# Crystals of three elements: band gap and electronic permittivity

Below are the band gap and electronic permittivity of 6 crystals of three elements. None of these numbers are measured. They come from PBEsol+D3(BJ) calculations done in VASP. The atomic positions and cell shapes were taken from a prior PBE relaxation. The average atomic mass is just a consequence of the composition, so it is not an output of the calculations.

```
crystal         band gap (eV)  mean atomic mass (u)  electronic relative permittivity
Al3BN4 (P-43m)            3.2                 18.47                              4.91
AlB3N4 (P-43m)            3.4                 14.43                              4.74
GaAlN2 (P3m1)             2.4                 31.18                              5.24
SrBrF (P4/nmm)            4.8                 62.17                              3.23
AlBN2 (P-4m2)             2.9                 16.45                              4.88
SrIF (P4/nmm)             4.2                 77.84                              3.24
```

On the whole, the band gap goes down as the electronic permittivity goes up: where the electronic permittivity is higher, the band gap is usually smaller. Al3BN4 and AlBN2 are a case where the trend breaks. Although Al3BN4 has the higher electronic permittivity, at 4.91 versus 4.88, its band gap is larger, at 3.2 eV versus 2.9 eV. If you take only the 3 crystals that contain boron, their mean electronic permittivity is 4.84. For the others it is 3.90. The highest electronic permittivity in the table belongs to GaAlN2 (5.24), and the lowest to SrBrF (3.23).